## Results for crystals of space group P-6m2 that contain nitrogen, Debye temperature, density and volume per atom

Below are Debye temperature, density and volume per atom for 15 crystals of space group P-6m2 that contain nitrogen. Every value comes from MACE-MPA-0 calculations done in MACE 0.3.16.

```json
[
  {"crystal": "ZrHfW2N4", "elastic Debye temperature (K)": 411.8, "density (g/cm³)": 13.120, "volume per atom (Å³)": 10.970},
  {"crystal": "TaNb2CN2", "elastic Debye temperature (K)": 506.1, "density (g/cm³)": 10.159, "volume per atom (Å³)": 11.082},
  {"crystal": "ZrTaN2", "elastic Debye temperature (K)": 546.8, "density (g/cm³)": 10.968, "volume per atom (Å³)": 11.362},
  {"crystal": "Zr2HfTaN4", "elastic Debye temperature (K)": 547.4, "density (g/cm³)": 10.675, "volume per atom (Å³)": 11.626},
  {"crystal": "Zr5Hf3N8", "elastic Debye temperature (K)": 567.0, "density (g/cm³)": 9.517, "volume per atom (Å³)": 12.035},
  {"crystal": "TaNbN2", "elastic Debye temperature (K)": 585.2, "density (g/cm³)": 11.485, "volume per atom (Å³)": 10.911},
  {"crystal": "TiNb4C2N3", "elastic Debye temperature (K)": 592.6, "density (g/cm³)": 7.278, "volume per atom (Å³)": 11.079},
  {"crystal": "Ti2TaN3", "elastic Debye temperature (K)": 602.6, "density (g/cm³)": 8.648, "volume per atom (Å³)": 10.200},
  {"crystal": "Nb4WC2N3", "elastic Debye temperature (K)": 612.0, "density (g/cm³)": 9.437, "volume per atom (Å³)": 10.936},
  {"crystal": "TaCrMo2N4", "elastic Debye temperature (K)": 614.9, "density (g/cm³)": 10.033, "volume per atom (Å³)": 9.948},
  {"crystal": "Sc5Al3N8", "elastic Debye temperature (K)": 662.0, "density (g/cm³)": 3.554, "volume per atom (Å³)": 12.201},
  {"crystal": "HfNb5N6", "elastic Debye temperature (K)": 662.5, "density (g/cm³)": 9.181, "volume per atom (Å³)": 10.959},
  {"crystal": "NbCrMo2N4", "elastic Debye temperature (K)": 714.4, "density (g/cm³)": 8.242, "volume per atom (Å³)": 9.893},
  {"crystal": "HfTi5N6", "elastic Debye temperature (K)": 762.0, "density (g/cm³)": 7.057, "volume per atom (Å³)": 9.841},
  {"crystal": "VCrMo2N4", "elastic Debye temperature (K)": 764.4, "density (g/cm³)": 7.833, "volume per atom (Å³)": 9.297}
]
```

Looking down the Debye temperature column, the values run from 411.8 K for ZrHfW2N4 to 764.4 K for VCrMo2N4. Set side by side, Debye temperature and density mostly run against each other, a higher Debye temperature going with a lower density. An exception is HfNb5N6 against TiNb4C2N3. Its Debye temperature is higher (662.5 K against 592.6 K), yet its density is higher (9.181 g/cm³ against 7.278 g/cm³). A further pair goes against the trend as well. Compared with TaNb2CN2, TaNbN2 has the higher Debye temperature, 585.2 K against 506.1 K, but its density, at 11.485 g/cm³, is higher than the 10.159 g/cm³ of TaNb2CN2. A pair worth recording: TaNbN2 and TiNb4C2N3, nearly matched in Debye temperature (585.2 K, 592.6 K) but clearly apart in density (11.485 g/cm³, 7.278 g/cm³).